We calculated the distance to the site's neighbours and change in volume per atom of 14 point defects in crystals that contain oxygen with PET-OMat-S. The calculations used UPET. The table gives the results.

```json
[
  {"crystal": "ZnCdSiGeO6", "crystal structure": "R3", "defect": "Cu-doped, cell of 40 atoms", "mean distance to neighbours (Å)": 2.344, "change in volume (%)": -2.0},
  {"crystal": "MgZnSiO4", "crystal structure": "Cm", "defect": "B-doped, cell of 28 atoms", "mean distance to neighbours (Å)": 1.669, "change in volume (%)": -0.9},
  {"crystal": "Zr3HfO8", "crystal structure": "Pmm2", "defect": "12.5% F", "mean distance to neighbours (Å)": 2.213, "change in volume (%)": -0.6},
  {"crystal": "ScAl2BiO6", "crystal structure": "R3", "defect": "Sn-doped, cell of 40 atoms", "mean distance to neighbours (Å)": 2.267, "change in volume (%)": -0.5},
  {"crystal": "LiNbO3", "crystal structure": "R3c", "defect": "Ni-doped, cell of 40 atoms", "mean distance to neighbours (Å)": 2.104, "change in volume (%)": -0.4},
  {"crystal": "TiIrO4", "crystal structure": "Cmmm", "defect": "Fe-doped, cell of 24 atoms", "mean distance to neighbours (Å)": 2.027, "change in volume (%)": -0.4},
  {"crystal": "BaSnO3", "crystal structure": "cubic perovskite", "defect": "Nb-doped, cell of 35 atoms", "mean distance to neighbours (Å)": 2.032, "change in volume (%)": 0.1},
  {"crystal": "ScBiTeO2", "crystal structure": "I4mm", "defect": "Pb-doped, cell of 25 atoms", "mean distance to neighbours (Å)": 2.487, "change in volume (%)": 0.6},
  {"crystal": "AlGaO3", "crystal structure": "R-3", "defect": "7.14% Zn", "mean distance to neighbours (Å)": 2.100, "change in volume (%)": 1.1},
  {"crystal": "Sr2CaO3", "crystal structure": "P-3m1", "defect": "16.7% N, −2.4% biaxial strain in the (0001) plane", "mean distance to neighbours (Å)": 2.568, "change in volume (%)": 1.5},
  {"crystal": "HfTiV2O8", "crystal structure": "Immm", "defect": "4.17% N", "mean distance to neighbours (Å)": 2.026, "change in volume (%)": 1.7},
  {"crystal": "ZrTiO4", "crystal structure": "I-4m2", "defect": "Y-doped, cell of 30 atoms", "mean distance to neighbours (Å)": 2.221, "change in volume (%)": 2.3},
  {"crystal": "MgNi2O4", "crystal structure": "I4_1/a", "defect": "25% Mn", "mean distance to neighbours (Å)": 1.935, "change in volume (%)": 2.3},
  {"crystal": "TiO2", "crystal structure": "rutile", "defect": "6.25% Br", "mean distance to neighbours (Å)": 2.550, "change in volume (%)": 12.9}
]
```

Change in volume per atom and distance to the site's neighbours vary without a clear pattern across the table.